Crystals that contain lutetium: minimum direct gap, volume per atom and formation energy

For 16 crystals that contain lutetium, we calculated minimum direct gap, volume per atom and formation energy with PBEsol, using VASP. The results are given in the following table.

```
crystal     structure  minimum direct gap (eV)  volume per atom (Å³)  formation energy (eV/atom)
Lu2MgSnO6      P4/mmm                     2.94                11.777                      -2.449
Lu2MgS4         I-42d                     2.30                18.537                      -1.868
Ba2LuSbO6       Fm-3m                     3.49                14.432                      -2.845
LuAlGa2S6          R3                     1.34                19.141                      -1.022
LaLuY2O6         P3m1                     4.22                13.645                      -3.610
LaLuIn2O6         R32                     2.70                13.460                      -2.495
LaLuAl2O6      P2_1/c                     3.29                12.715                      -3.160
LuYSc2O6         P3m1                     4.12                11.822                      -3.615
CsLuCdTe3        Cmcm                     1.38                35.576                      -1.017
K2LuAgI6        Fm-3m                     2.17                40.247                      -1.287
LaLuY2O6           Cm                     4.15                13.754                      -3.578
LuTa2AlO8          P2                     3.90                11.181                      -3.170
Rb2LuTlCl6     P4/mmm                     1.43                34.646                      -1.778
Lu2Cl3F3        P-6m2                     4.38                15.701                      -2.777
LuCuPI           P3m1                     1.55                25.015                      -0.631
LuAlO3            R32                     4.63                10.808                      -3.337
```

At the upper end of the minimum direct gap column stands LuAlO3 with 4.63 eV. At the lower end stands LuAlGa2S6 with 1.34 eV. The minimum direct gap and the formation energy tend to move in opposite directions: a larger minimum direct gap usually comes with a lower formation energy. Against this trend, Lu2Cl3F3 has a larger minimum direct gap than LuYSc2O6 (4.38 eV versus 4.12 eV), and still the formation energy of Lu2Cl3F3 is higher: -2.777 eV/atom against -3.615 eV/atom. The mean minimum direct gap is 2.08 eV for the crystals outside the group of 9 that contain oxygen, and 3.72 eV within that group.